### Computed energy above the bulk and mean nearest-neighbour distance of single layers

Listed: 12 single layers, with their energy above the bulk and mean nearest-neighbour distance from PET-MAD-S 1.6+D3(BJ) calculations in UPET 0.3.1.

```
crystal     energy above the bulk (J/m²)  mean nearest-neighbour distance (Å)
ZrHfN2Cl2                            0.2                                2.327
WMoSe4                               0.4                                2.523
In4Se3S                              0.3                                2.601
MgZnBr4                              0.2                                2.630
Ga6TeSe3S2                           0.3                                2.430
Sb2Te2S                              0.4                                2.897
Mo2TeSe3                             0.4                                2.555
Sb4Te3S3                             0.3                                2.751
Bi3SbTe3S3                           0.3                                2.873
Cd2SbPS6                             0.3                                2.292
Re3Se4Cl                             0.4                                2.472
Ti2AsPCl2                            0.4                                2.443
```

Of all entries, Sb2Te2S has the largest mean nearest-neighbour distance and Cd2SbPS6 the smallest: 2.897 Å and 2.292 Å. Energy above the bulk and mean nearest-neighbour distance appear unrelated in these data.